**Table of elastic constant C12 and maximum zone-centre phonon frequency without LO shift: crystals of space group R3m**

The table lists the elastic constant C12 and maximum zone-centre phonon frequency without LO shift of 13 crystals of space group R3m, calculated with PBE in VASP 6.6.1.

```
crystal      C12 (GPa)  max. phonon at Γ, no LO shift (cm⁻¹)
GeSiC2              83                                897.12
WSiC2              127                                765.35
Ta3C2              149                                647.56
Al4SbAs3            37                                365.80
Al2GaIn2As5         36                                355.45
Al2GaIn2Sb5         30                                306.03
MgZnSe2             36                                282.09
CdHgS2              41                                274.55
ZnCd3SeS3           41                                270.94
MgGeSeS             38                                249.01
Zn5Te3Se2           31                                213.95
HgPbTeSe            29                                136.02
CdPbTeSe            35                                124.23
```

In most pairs of crystals, the one with the higher elastic constant C12 also has the higher maximum zone-centre phonon frequency without LO shift. The trend fails for ZnCd3SeS3 against Al2GaIn2As5. With the higher elastic constant C12 (41 GPa against 36 GPa), ZnCd3SeS3 has the lower maximum zone-centre phonon frequency without LO shift (270.94 cm⁻¹ against 355.45 cm⁻¹). The same holds for MgGeSeS relative to Al2GaIn2Sb5: with 38 GPa against 30 GPa, MgGeSeS has the higher elastic constant C12, and its maximum zone-centre phonon frequency without LO shift is nevertheless lower, at 249.01 cm⁻¹ against 306.03 cm⁻¹.